Calculated mean nearest-neighbour distance, Poisson's ratio and density of crystals of space group Immm

Using MACE 0.3.16, the mean nearest-neighbour distance, Poisson's ratio and density of 14 crystals of space group Immm were calculated with MACE-MPA-0. The results are set out in the table below.

| crystal | mean nearest-neighbour distance (Å) | Poisson's ratio | density (g/cm³) |
|---|---|---|---|
| MgZn3F8 | 2.0420 | 0.3072 | 4.27 |
| Zr2VN3 | 2.2026 | 0.2829 | 6.76 |
| Hf2SiSnO8 | 1.9201 | 0.2873 | 7.66 |
| YSc2Sb3 | 2.9588 | 0.2469 | 5.57 |
| AlIn2Fe3Co6 | 2.4827 | 0.3181 | 8.42 |
| La3Ge2N3O4 | 2.1481 | 0.2844 | 7.08 |
| Ca2Mg2CdO5 | 2.2244 | 0.2395 | 4.36 |
| La3Si2N3O4 | 2.1131 | 0.2599 | 6.62 |
| Cu4Pt | 2.5623 | 0.3416 | 11.64 |
| Mg3Zn2Se5 | 2.6990 | 0.2677 | 4.92 |
| La3Sn2N3O4 | 2.2156 | 0.3180 | 7.12 |
| Sc3S2N | 2.3897 | 0.2130 | 3.79 |
| Th2FeN3 | 2.1553 | 0.3017 | 10.87 |
| Y2ScSb3 | 3.0226 | 0.2476 | 5.70 |

Of all the crystals listed, Cu4Pt has the highest Poisson's ratio (0.3416) and Sc3S2N the lowest (0.2130). There is a tendency for density and Poisson's ratio to go together: a higher density generally comes with a higher Poisson's ratio. An exception is La3Si2N3O4: its density is higher than that of MgZn3F8 (6.62 g/cm³ against 4.27 g/cm³), yet its Poisson's ratio is lower (0.2599 against 0.3072).